## Computed transverse speed of sound, shear modulus and lattice parameter a across crystals of space group P4/nbm

This section collects transverse speed of sound, shear modulus and lattice parameter a for 7 crystals of space group P4/nbm. The values are results of MACE-MPA-0 calculations carried out with MACE.

<table>
<tr><th>crystal</th><th>transverse speed of sound (km/s)</th><th>shear modulus (GPa)</th><th>a (Å)</th></tr>
<tr><td>HfGeO4</td><td>3.07</td><td>79.0</td><td>5.120</td></tr>
<tr><td>ZrGeO4</td><td>3.47</td><td>70.9</td><td>5.180</td></tr>
<tr><td>LaSi6</td><td>2.57</td><td>26.4</td><td>5.649</td></tr>
<tr><td>LaAl6</td><td>2.60</td><td>23.6</td><td>5.965</td></tr>
<tr><td>CsErS4</td><td>2.10</td><td>20.3</td><td>5.921</td></tr>
<tr><td>CsErSe4</td><td>1.74</td><td>17.5</td><td>6.239</td></tr>
<tr><td>LaIn6</td><td>1.32</td><td>12.2</td><td>6.669</td></tr>
</table>

At the upper end of the transverse speed of sound column stands ZrGeO4 with 3.47 km/s. At the lower end stands LaIn6 with 1.32 km/s. There is a general tendency for the shear modulus to be higher in crystals whose transverse speed of sound is higher. Not every pair follows the rule. For ZrGeO4 the transverse speed of sound is 3.47 km/s and for HfGeO4 it is 3.07 km/s, yet the shear modulus of ZrGeO4 (70.9 GPa) is lower than that of HfGeO4 (79.0 GPa).